# On the formation energy and density of states near the Fermi level of crystals of space group R3m that contain iridium

The table below lists the formation energy and density of states near the Fermi level of 6 crystals of space group R3m that contain iridium, as they were calculated with PBEsol in GPAW. The column with the mean atomic mass did not come from the calculations but from the formulas. Calculations of this kind did not show whether all of these crystals could be made, and some of them existed only on paper.

```
crystal     mean atomic mass (u)  formation energy (eV/atom)  DOS within 0.2 eV of the Fermi level (states/eV per atom)
In2Cd4AgIr                   122                       0.107                                                       0.36
Al2Cd4AgIr                   100                      -0.024                                                       0.38
Ga2Cd4AgIr                   111                       0.005                                                       0.40
ZnIrP2                        80                      -0.102                                                       0.40
Zn2AuIrGe2                   111                      -0.129                                                       0.41
V2NiIrSi2                     68                      -0.220                                                       0.76
```

Among the crystals of the table, V2NiIrSi2 had the highest density of states near the Fermi level, at 0.76 states/eV per atom, and In2Cd4AgIr the lowest, at 0.36 states/eV per atom. As a tendency, the density of states near the Fermi level decreased across the table as the formation energy increased. An exception was found in Ga2Cd4AgIr and Al2Cd4AgIr. Although the formation energy was higher for Ga2Cd4AgIr (0.005 eV/atom) than for Al2Cd4AgIr (-0.024 eV/atom), the density of states near the Fermi level of Ga2Cd4AgIr was higher: 0.40 states/eV per atom against 0.38 states/eV per atom. No consistent rise or fall of the density of states near the Fermi level appeared in the series Al2Cd4AgIr 0.38 states/eV per atom, Ga2Cd4AgIr 0.40 states/eV per atom, In2Cd4AgIr 0.36 states/eV per atom, although only one element changed, down its group.